Here we look at 9 point defects in crystals that contain zirconium. Their maximum atomic spin moment and maximum gap near the Fermi level were calculated with r2SCAN, using the unnamed code, and are given in the table. For the crystal structures we relied on a previous relaxation done with PBEsol.

| crystal | crystal structure | defect | max. spin moment of an atom (μB) | max. gap near the Fermi level (eV) |
|---|---|---|---|---|
| ZrTiPb2O6 | Pmm2 | N-doped, cell of 40 atoms | 0.6 | 1.651 |
| Ba2ZrSnO6 | P4/mmm | N-doped, cell of 40 atoms | 0.6 | 2.277 |
| ZrTi3O8 | P2 | P-doped, cell of 24 atoms | 0.2 | 1.010 |
| ZrHfTi2S8 | Pm | Ta-doped, cell of 24 atoms | 0.4 | 0.660 |
| Zr3HfO8 | I-42m | Nb-doped, cell of 24 atoms | 0.5 | 3.266 |
| Ba3ZrHf2O9 | P4/mmm | Hf vacancy, cell of 29 atoms | 0.5 | 3.121 |
| ZrHfSi2O8 | I-4m2 | Si vacancy (site 2 of 2), cell of 47 atoms | 0.8 | 4.013 |
| Ba2ZrTiO6 | P4mm | As-doped, cell of 40 atoms | 0.3 | 1.072 |
| ZrHf2Si3N8 | P1 | N vacancy (site 1 of 8), cell of 27 atoms | 0.1 | 0.706 |

Of all the crystals in the table, the Si vacancy in ZrHfSi2O8 has the largest maximum atomic spin moment (0.8 μB) and the N vacancy in ZrHf2Si3N8 the smallest (0.1 μB). In general, the maximum gap near the Fermi level and the maximum atomic spin moment go up together, although not in every case. P-doped ZrTi3O8 and Ta-doped ZrHfTi2S8 depart from this pattern. The maximum gap near the Fermi level is larger for P-doped ZrTi3O8 (1.010 eV) than for Ta-doped ZrHfTi2S8 (0.660 eV), yet the maximum atomic spin moment of P-doped ZrTi3O8, at 0.2 μB, is smaller than the 0.4 μB found for Ta-doped ZrHfTi2S8. Likewise, for Nb-doped Zr3HfO8 and N-doped ZrTiPb2O6 the maximum gap near the Fermi level is larger for Nb-doped Zr3HfO8 (3.266 eV against 1.651 eV), but the maximum atomic spin moment does not go along with it: 0.5 μB for Nb-doped Zr3HfO8 is smaller than 0.6 μB for N-doped ZrTiPb2O6.